### Table of density of states near the Fermi level, net spin moment per atom and degree of spin polarisation near the Fermi level for crystals of space group R-3m

Listed below are 11 crystals of space group R-3m with their density of states near the Fermi level, net spin moment per atom and degree of spin polarisation near the Fermi level. The values were calculated in VASP at the r2SCAN level. Structural relaxation had been done beforehand with PBEsol. The column of mean atomic mass was derived from the formulas alone.

```
crystal     DOS within 0.2 eV of the Fermi level (states/eV per atom)  net moment per atom (μB)  degree of spin polarisation (%)  mean atomic mass (u)
NiPt                                                            0.648                      0.55                               47                 126.9
DyZnPO                                                          1.265                      1.23                               96                  68.7
Co3Sn2S2                                                        0.299                      0.14                               98                  68.3
Mn2PI                                                           0.521                      1.56                               32                  66.9
Mn2GaInNi4                                                      0.678                      1.16                               47                  66.1
CoNi                                                            1.006                      1.25                               74                  58.8
FeCoNi2                                                         0.902                      1.48                               71                  58.0
Mn2PBr                                                          0.487                      1.58                               24                  55.2
TiTaO4                                                          0.669                      0.17                               99                  48.8
Mn5Al2                                                          0.829                      1.25                               60                  47.0
Mn2PCl                                                          0.573                      1.63                               31                  44.1
```

- The degree of spin polarisation near the Fermi level ranged from 24 % for Mn2PBr to 99 % for TiTaO4.
- Crystals with a larger net spin moment per atom mostly had a lower degree of spin polarisation near the Fermi level.
- CoNi and NiPt went against this. With a net spin moment per atom of 1.25 μB, CoNi exceeded NiPt, at 0.55 μB, yet the degree of spin polarisation near the Fermi level of CoNi was 74 % and thus higher than the 47 % of NiPt.
- For DyZnPO the net spin moment per atom was 1.23 μB and the degree of spin polarisation near the Fermi level 96 %. For Mn5Al2 the net spin moment per atom was almost the same, 1.25 μB, while the degree of spin polarisation near the Fermi level was clearly different, 60 %.
- Of the crystals in the table, 5 contain manganese. Their degree of spin polarisation near the Fermi level averaged 39 %, whereas the others averaged 81 %.